Calculated formation energy and volume per atom for crystals of three elements

Here we look at 11 crystals of three elements. The table shows their formation energy and volume per atom. We calculated these values with SevenNet-l3i5, using SevenNet 0.13.0. The mean atomic mass is not a calculated result. It follows directly from the chemical formula.

| crystal | structure | formation energy (eV/atom) | mean atomic mass (u) | volume per atom (Å³) |
|---|---|---|---|---|
| Zr2TiO6 | C222 | −3.07 | 36.3 | 24.149 |
| YGaO3 | R3c | −2.65 | 41.3 | 11.779 |
| ZrSi3O8 | Cmmm | −2.06 | 25.3 | 9.678 |
| SrIrO3 | Cmcm | −1.64 | 65.6 | 12.665 |
| Sc4InN5 | I4/mmm | −1.49 | 36.5 | 11.848 |
| TaNbN2 | Pmma | −1.09 | 75.5 | 10.873 |
| Na3AsS4 | P-42_1c | −0.77 | 34.0 | 23.108 |
| ZrTaC2 | P4/mmm | −0.75 | 74.0 | 12.089 |
| Zn7HgS8 | Pm | −0.71 | 57.2 | 21.045 |
| Ti2Si3Ge | C2 | −0.54 | 42.1 | 14.579 |
| CuPO2 | P4mm | −0.42 | 31.6 | 10.061 |

We looked for a connection between the volume per atom and the mean atomic mass. In this table, none is clearly visible. Which crystal has the largest volume per atom? The answer is Zr2TiO6, with 24.149 Å³. The smallest volume per atom is found for ZrSi3O8, with 9.678 Å³.